Calculated surface energy, work function and density of states near the Fermi level for films that contain silicon

For 11 films that contain silicon, the surface energy, work function and density of states near the Fermi level were calculated with PBEsol, using GPAW 26.7.0, and are collected in the following table.

```json
[
  {"crystal": "ZrSi(010)", "crystal structure": "Pnma", "film": "5.7 Å", "surface energy (J/m²)": 2.04, "work function (eV)": 3.809, "DOS within 0.2 eV of the Fermi level (states/eV per atom)": 0.43},
  {"crystal": "Hf3Si2(100)", "crystal structure": "P4/mbm", "film": "10.5 Å", "surface energy (J/m²)": 2.60, "work function (eV)": 3.880, "DOS within 0.2 eV of the Fermi level (states/eV per atom)": 0.87},
  {"crystal": "TiMoSi2(100)", "crystal structure": "Imm2", "film": "7.7 Å", "surface energy (J/m²)": 2.27, "work function (eV)": 3.885, "DOS within 0.2 eV of the Fermi level (states/eV per atom)": 0.60},
  {"crystal": "CeRu2Si2(100)", "crystal structure": "I4/mmm", "film": "6.2 Å", "surface energy (J/m²)": 2.30, "work function (eV)": 4.186, "DOS within 0.2 eV of the Fermi level (states/eV per atom)": 1.51},
  {"crystal": "TiVSi2Ge2(100)", "crystal structure": "C2", "film": "4.2 Å", "surface energy (J/m²)": 1.62, "work function (eV)": 4.447, "DOS within 0.2 eV of the Fermi level (states/eV per atom)": 0.59},
  {"crystal": "NiSi(001)", "crystal structure": "Pnma", "film": "13.8 Å", "surface energy (J/m²)": 2.13, "work function (eV)": 4.467, "DOS within 0.2 eV of the Fermi level (states/eV per atom)": 0.38},
  {"crystal": "Ni2SiGe(001)", "crystal structure": "P2_1/m", "film": "11.3 Å", "surface energy (J/m²)": 1.67, "work function (eV)": 4.489, "DOS within 0.2 eV of the Fermi level (states/eV per atom)": 0.42},
  {"crystal": "MnSiSb2(11-20)", "crystal structure": "P3m1", "film": "8.1 Å", "surface energy (J/m²)": 0.28, "work function (eV)": 4.653, "DOS within 0.2 eV of the Fermi level (states/eV per atom)": 0.65},
  {"crystal": "CoNiSi4(100)", "crystal structure": "Pmmn", "film": "3.8 Å", "surface energy (J/m²)": 1.73, "work function (eV)": 4.710, "DOS within 0.2 eV of the Fermi level (states/eV per atom)": 0.44},
  {"crystal": "FeSiGe(010)", "crystal structure": "Ima2", "film": "8.5 Å", "surface energy (J/m²)": 1.94, "work function (eV)": 4.877, "DOS within 0.2 eV of the Fermi level (states/eV per atom)": 0.62},
  {"crystal": "Si4GeC3(010)", "crystal structure": "Cm", "film": "4.8 Å", "surface energy (J/m²)": 1.48, "work function (eV)": 5.035, "DOS within 0.2 eV of the Fermi level (states/eV per atom)": 0.31}
]
```

A tendency can be seen for the work function to be smaller where the surface energy is higher. This does not hold for CeRu2Si2(100) and ZrSi(010). The surface energy of CeRu2Si2(100) is higher (2.30 J/m² against 2.04 J/m²), but its work function is larger, at 4.186 eV against 3.809 eV. FeSiGe(010) and TiVSi2Ge2(100) also depart from the tendency. Of the two, the higher surface energy belongs to FeSiGe(010) (1.94 J/m² versus 1.62 J/m²), whereas the work function of FeSiGe(010), 4.877 eV, is larger than the 4.447 eV of TiVSi2Ge2(100).